This table gives the Debye temperature and bulk modulus of 12 crystals of space group Pmn2_1, as obtained from MACE-MPA-0 calculations carried out in MACE.

| crystal | elastic Debye temperature (K) | bulk modulus (GPa) |
|---|---|---|
| NiPdGe | 231.08 | 119.38 |
| HfNiGe2 | 239.53 | 103.02 |
| AgIrGe2 | 242.74 | 117.57 |
| Ba2CdHgO4 | 248.39 | 54.03 |
| Pt2SiGe | 273.10 | 170.55 |
| ZnBi2O6 | 322.14 | 79.44 |
| Pd2SiGe | 323.02 | 124.40 |
| Ni2SiGe | 426.88 | 147.64 |
| HfTiN | 436.98 | 191.22 |
| Ti2NiIrSi2 | 441.61 | 179.10 |
| Ru2SiGe | 477.96 | 195.86 |
| Mn2SiB | 575.02 | 176.82 |

The Debye temperature is highest for Mn2SiB (575.02 K) and lowest for NiPdGe (231.08 K). In most cases, a higher bulk modulus goes together with a higher Debye temperature. NiPdGe is an exception to this trend: its bulk modulus is higher than that of Ba2CdHgO4 (119.38 GPa against 54.03 GPa), yet its Debye temperature is lower (231.08 K against 248.39 K).